**Crystals that contain indium: maximum zone-centre phonon frequency without LO shift, minimum optical phonon frequency, bulk modulus and formation energy**

This table holds maximum zone-centre phonon frequency without LO shift, minimum optical phonon frequency, bulk modulus and formation energy of 10 crystals that contain indium. Each value is a PET-OMat-S result from UPET 0.3.1.

```json
[
  {"crystal": "Sc6InN7", "structure": "R-3m", "max. phonon at Γ, no LO shift (cm⁻¹)": 629.60, "min. optical phonon at Γ (cm⁻¹)": 78.9, "bulk modulus (GPa)": 191.3, "formation energy (eV/atom)": -1.640},
  {"crystal": "Al6InN7", "structure": "R-3m", "max. phonon at Γ, no LO shift (cm⁻¹)": 785.28, "min. optical phonon at Γ (cm⁻¹)": 93.4, "bulk modulus (GPa)": 245.5, "formation energy (eV/atom)": -0.986},
  {"crystal": "Al2Ga3InN6", "structure": "P31m", "max. phonon at Γ, no LO shift (cm⁻¹)": 722.50, "min. optical phonon at Γ (cm⁻¹)": 134.3, "bulk modulus (GPa)": 166.0, "formation energy (eV/atom)": -0.734},
  {"crystal": "Li2InPTe", "structure": "P4/mmm", "max. phonon at Γ, no LO shift (cm⁻¹)": 432.40, "min. optical phonon at Γ (cm⁻¹)": 45.2, "bulk modulus (GPa)": 39.5, "formation energy (eV/atom)": -0.486},
  {"crystal": "Al2In5N7", "structure": "C2", "max. phonon at Γ, no LO shift (cm⁻¹)": 651.89, "min. optical phonon at Γ (cm⁻¹)": 109.1, "bulk modulus (GPa)": 136.5, "formation energy (eV/atom)": -0.357},
  {"crystal": "InFePd6", "structure": "P4/mmm", "max. phonon at Γ, no LO shift (cm⁻¹)": 205.96, "min. optical phonon at Γ (cm⁻¹)": 92.8, "bulk modulus (GPa)": 146.1, "formation energy (eV/atom)": -0.274},
  {"crystal": "ScIn5N6", "structure": "P31m", "max. phonon at Γ, no LO shift (cm⁻¹)": 566.93, "min. optical phonon at Γ (cm⁻¹)": 94.7, "bulk modulus (GPa)": 121.3, "formation energy (eV/atom)": -0.250},
  {"crystal": "ZrInCuBi", "structure": "P4/nmm", "max. phonon at Γ, no LO shift (cm⁻¹)": 173.38, "min. optical phonon at Γ (cm⁻¹)": 36.2, "bulk modulus (GPa)": 86.6, "formation energy (eV/atom)": -0.111},
  {"crystal": "In2NiAg", "structure": "C2/m", "max. phonon at Γ, no LO shift (cm⁻¹)": 206.31, "min. optical phonon at Γ (cm⁻¹)": 30.7, "bulk modulus (GPa)": 76.1, "formation energy (eV/atom)": -0.054},
  {"crystal": "InCo6BiN2", "structure": "P4/mmm", "max. phonon at Γ, no LO shift (cm⁻¹)": 538.73, "min. optical phonon at Γ (cm⁻¹)": 64.0, "bulk modulus (GPa)": 165.5, "formation energy (eV/atom)": 0.083}
]
```

Al6InN7 has the highest bulk modulus in the table, 245.5 GPa. Li2InPTe has the lowest, 39.5 GPa. The table shows a tendency: a higher bulk modulus goes mostly with a higher maximum zone-centre phonon frequency without LO shift. The tendency does not always hold. For InFePd6, the bulk modulus is higher than for Li2InPTe (146.1 GPa against 39.5 GPa), and still its maximum zone-centre phonon frequency without LO shift is lower (205.96 cm⁻¹ against 432.40 cm⁻¹). Averaged over the 6 crystals that contain nitrogen, the bulk modulus comes to 171.0 GPa. Over the others it comes to 87.1 GPa.